For this report I calculated the density and mean nearest-neighbour distance of 18 crystals of space group I-4, using PET-OMat-S+D3(BJ) in UPET 0.3.1, and the results are gathered in the table below. It should be said that the mean atomic mass is taken from the formula and is not an output of the calculations.

```
crystal     density (g/cm³)  mean nearest-neighbour distance (Å)  mean atomic mass (u)
Si5GeN8                 3.9                               1.7481                 23.22
AlGaCu2Te4              5.7                               2.5741                 91.77
AlGaCdSe4               4.9                               2.4489                 75.00
Al2CdSe4                4.5                               2.4405                 68.89
Ga2CdSe4                5.3                               2.4661                 81.11
CuAg2PSe4               5.7                               2.3677                 78.27
Cd4TeSeS2               5.3                               2.5936                 90.04
HfSnSe4                 5.7                               2.5335                102.18
SiO2                    2.1                               1.6228                 20.03
ZnGa2Se4                5.2                               2.4386                 74.39
Cd2GeSnP4               4.7                               2.4140                 67.51
Cu2ZnSnS4               4.7                               2.3068                 54.93
Zr2SiGeO8               5.6                               1.7947                 34.26
Mg2SiSnN4               4.3                               1.8843                 31.43
SiGeSn4C4               6.3                               2.0973                 62.36
Si5GeC4                 3.6                               1.9440                 26.11
CuAg2AsSe4              5.8                               2.4353                 83.76
ZnAgPS4                 3.7                               2.1631                 47.49
```

Broadly speaking, the mean atomic mass and the density rise together, though there are some exceptions. Cd4TeSeS2 and SiGeSn4C4 are a case where the tendency fails, since Cd4TeSeS2 has the higher mean atomic mass (90.04 u compared with 62.36 u) but a density that is lower (5.3 g/cm³ compared with 6.3 g/cm³). Although the atoms of Cd4TeSeS2 are heavier, it is the less dense of the two because they take up more room, with a volume per atom of 28.22 Å³ compared with 16.51 Å³ for SiGeSn4C4. Density is the mean atomic mass divided by the volume per atom, so this fully accounts for the difference. The density is highest for SiGeSn4C4, at 6.3 g/cm³, and lowest for SiO2, at 2.1 g/cm³.

Whether each of these crystals can be made is not something this type of calculation can show, and some of them exist only on paper.